**Crystals of space group R3 that contain oxygen: band gap, lattice parameter c and mean nearest-neighbour distance**

The table below lists the band gap, lattice parameter c and mean nearest-neighbour distance of 8 crystals of space group R3 that contain oxygen, and every value in it was calculated with RPBE in SIESTA.

| crystal | band gap (eV) | c (Å) | mean nearest-neighbour distance (Å) |
|---|---|---|---|
| YScO3 | 4.277 | 15.00 | 2.15 |
| HfNi2SnO6 | 1.239 | 14.24 | 2.08 |
| KNaNb2O6 | 2.449 | 14.18 | 2.06 |
| LaSc2AlO6 | 4.164 | 14.56 | 2.05 |
| AlGaIn2O6 | 1.608 | 14.07 | 2.02 |
| HfTiNi2O6 | 1.164 | 14.04 | 1.99 |
| Al2GaInO6 | 2.705 | 13.63 | 1.96 |
| Al3InO6 | 3.273 | 13.49 | 1.92 |

The lattice parameter c and the mean nearest-neighbour distance generally go up together here: where the lattice parameter c is larger, the mean nearest-neighbour distance is usually larger too. An exception can be found in LaSc2AlO6 and HfNi2SnO6. With 14.56 Å, LaSc2AlO6 has a larger lattice parameter c than HfNi2SnO6 with 14.24 Å, yet its mean nearest-neighbour distance (2.05 Å) is smaller than the mean nearest-neighbour distance of HfNi2SnO6 (2.08 Å).